A table of band gaps for crystals that contain tungsten

I calculated the band gaps of 7 crystals that contain tungsten with HSEsol, using the unnamed plane-wave code, and the values are collected below. Before these calculations, the structures were relaxed with rVV10. The mean atomic mass is not a calculated result but follows from the formula.

| crystal | band gap (eV) | mean atomic mass (u) |
|---|---|---|
| WMoTe3S (P3m1) | 0.73 | 116 |
| WMo3Te8 (P-6m2) | 1.11 | 124 |
| Zr3WSe6S2 (P3m1) | 0.00 | 83 |
| WMo3Se8 (P-6m2) | 1.29 | 92 |
| WMoTe4 (P-6m2) | 1.15 | 132 |
| WMo3S8 (P-6m2) | 1.35 | 61 |
| PtWSe4 (P2/m) | 0.00 | 116 |

In the series WMo3S8 1.35 eV, WMo3Se8 1.29 eV, WMo3Te8 1.11 eV, where one element moves down a group, the band gap falls at each step. Across these crystals, the band gap shows no clear dependence on the mean atomic mass. Split by whether they contain selenium, the crystals give mean band gaps of 0.43 eV (the 3 that do) and 1.08 eV (the rest).